**Crystals that contain magnesium: computed mean nearest-neighbour distance and density**

We calculated mean nearest-neighbour distance and density for 7 crystals that contain magnesium with PBE in CP2K 2026.2, and the results are collected in the table below. The mean atomic mass in the table is not a calculated result. It follows directly from the formula.

```
crystal,mean nearest-neighbour distance (Å),density (g/cm³),mean atomic mass (u)
Mg3ZnO4 (P4/mmm),2.13,4.2,25.29
MgZnO2 (R-3m),2.14,5.1,30.42
MgZn2O3 (P-3m1),2.15,5.6,33.84
Mg2ZnCdO4 (P4/mmm),2.24,5.4,36.30
CaMgF4 (P4/mmm),2.27,3.1,23.40
MgSnPb4S6 (P2/m),2.86,6.3,97.01
LuYMg (C2),3.39,5.5,96.06
```

In most cases a higher density goes along with a higher mean atomic mass. MgZn2O3 and Mg2ZnCdO4 are a case where it does not hold. MgZn2O3 has 5.6 g/cm³ for density and Mg2ZnCdO4 has 5.4 g/cm³, yet the mean atomic mass of MgZn2O3 is lower, at 33.84 u against 36.30 u. Mg2ZnCdO4 has the heavier atoms, but MgZn2O3 is still denser. The atoms of Mg2ZnCdO4 each take up 11.3 Å³, while those of MgZn2O3 take up 10.0 Å³.